All 13 films with (11-20) faces that contain arsenic in the table were run through MACE 0.3.16 with MACE-MPA-0 to obtain their mean nearest-neighbour distance and surface energy.

```
crystal            crystal structure    film  mean nearest-neighbour distance (Å)  surface energy (J/m²)
K4ZnAsP(11-20)                   R3m   5.6 Å                               2.7862                   0.22
In2SbAs(11-20)                  P3m1   4.5 Å                               2.6696                   0.33
In5Sb2AsP2(11-20)                R3m   4.4 Å                               2.6140                   0.35
CdSnAs2(11-20)                  R-3m   6.0 Å                               2.6717                   0.46
In5AsP4(11-20)                   R3m   4.2 Å                               2.5236                   0.46
AlIn2As2P(11-20)                P3m1   4.2 Å                               2.4832                   0.47
AlGaSbAs(11-20)                  R3m   8.3 Å                               2.5102                   0.48
GaInAsP(11-20)                   R3m  10.3 Å                               2.4796                   0.50
GaAs(11-20)                 wurtzite   6.1 Å                               2.4501                   0.51
Ga2AsP(11-20)                   P3m1   3.9 Å                               2.3570                   0.56
Al2GaAs3(11-20)                 P3m1   4.0 Å                               2.4352                   0.60
Al5As4P(11-20)                   R3m   4.0 Å                               2.3952                   0.63
GaCuPtAs(11-20)                 P3m1   5.7 Å                               2.4819                   0.75
```

Looking down the surface energy column, the values run from 0.22 J/m² for K4ZnAsP(11-20) to 0.75 J/m² for GaCuPtAs(11-20). Crystals with a larger mean nearest-neighbour distance tend to have a lower surface energy, though not in every case. Not every pair follows the tendency. The mean nearest-neighbour distance of GaCuPtAs(11-20) is larger than that of Ga2AsP(11-20) (2.4819 Å versus 2.3570 Å), while its surface energy of 0.75 J/m² is higher than the 0.56 J/m² of Ga2AsP(11-20). Although GaInAsP(11-20) and GaCuPtAs(11-20) hardly differ in mean nearest-neighbour distance (2.4796 Å versus 2.4819 Å), their surface energy values, 0.50 J/m² and 0.75 J/m², are clearly different. The 6 crystals that contain gallium have a mean surface energy of 0.57 J/m², against 0.42 J/m² for the rest.